# Calculated mean nearest-neighbour distance and formation energy of crystals that contain niobium

The table lists the mean nearest-neighbour distance and formation energy of 9 crystals that contain niobium, calculated with PBE+D3(BJ) in GPAW. Mean atomic mass: computed from the formula, independent of the calculations.

```
crystal             mean nearest-neighbour distance (Å)  formation energy (eV/atom)  mean atomic mass (u)
TiNbMo2S8 (P3m1)                                 2.4202                       -1.11                  49.1
Ti2NbMoS8 (P3m1)                                 2.4274                       -1.18                  45.1
Nb3MoS8 (R3m)                                    2.4320                       -1.14                  52.6
Nb3MoSeS7 (P3m1)                                 2.4582                       -1.10                  56.5
Nb2SeS3 (Pm)                                     2.4752                       -1.10                  60.2
NbW3Se4S4 (P-6m2)                                2.4848                       -0.80                  90.7
Nb2Mo2Se5S3 (P3m1)                               2.4974                       -0.87                  72.4
NbSeS (P6_3mc)                                   2.5055                       -1.02                  68.0
NbPtTe2Se2 (P3m1)                                2.6332                       -0.32                 116.9
```

NbPtTe2Se2 has the highest formation energy in the table, -0.32 eV/atom. The lowest is that of Ti2NbMoS8, -1.18 eV/atom. The table shows a broad positive relation between mean atomic mass and formation energy: a higher mean atomic mass usually accompanies a higher formation energy. Counter to this, Nb3MoS8 combines a higher mean atomic mass than TiNbMo2S8 (52.6 u against 49.1 u) with a lower formation energy (-1.14 eV/atom against -1.11 eV/atom).